A table of c-axis phonon-limited resistivity at 300 K, electron–phonon coupling constant, c-axis product of resistivity and mean free path and density of states near the Fermi level for crystals of space group P4/nmm

Listed in the table are the c-axis phonon-limited resistivity at 300 K, electron–phonon coupling constant, c-axis product of resistivity and mean free path and density of states near the Fermi level of 15 crystals of space group P4/nmm, computed with PBEsol using the unnamed code.

| crystal | c-axis phonon-limited resistivity at 300 K (μΩ cm) | electron–phonon coupling λ | c-axis product of resistivity and mean free path (×10⁻¹⁶ Ω m²) | DOS within 0.2 eV of the Fermi level (states/eV per atom) |
|---|---|---|---|---|
| PtRh | 9 | 0.38 | 5.5 | 1.6 |
| NiRu | 12 | 0.40 | 6.4 | 1.3 |
| LaRuC | 69 | 0.77 | 11.8 | 0.9 |
| ScHfAl | 83 | 0.41 | 20.9 | 0.9 |
| IrRu | 8 | 0.53 | 4.8 | 0.9 |
| PtRu | 14 | 0.44 | 9.7 | 0.9 |
| ZrTiN | 54 | 0.96 | 9.4 | 0.8 |
| LaRuSi | 36 | 0.44 | 12.0 | 0.7 |
| ZrCu | 20 | 0.38 | 13.4 | 0.6 |
| TiGeSb | 61 | 0.29 | 49.8 | 0.4 |
| NaCdSi | 51 | 0.32 | 42.7 | 0.4 |
| InCu2 | 5 | 0.35 | 7.8 | 0.4 |
| Cu2Sn | 7 | 0.33 | 9.6 | 0.3 |
| NbGeSb | 49 | 0.15 | 50.4 | 0.3 |
| NiPtGe | 15 | 0.11 | 35.7 | 0.2 |

The density of states near the Fermi level ranges from 0.2 states/eV per atom for NiPtGe up to 1.6 states/eV per atom for PtRh. As a rule, though not without exceptions, the crystals whose electron–phonon coupling constant is larger also have a higher density of states near the Fermi level. ZrTiN and PtRh are an example that does not fit. Although the electron–phonon coupling constant of ZrTiN is larger (0.96, versus 0.38 for PtRh), its density of states near the Fermi level is lower (0.8 states/eV per atom, versus 1.6 states/eV per atom).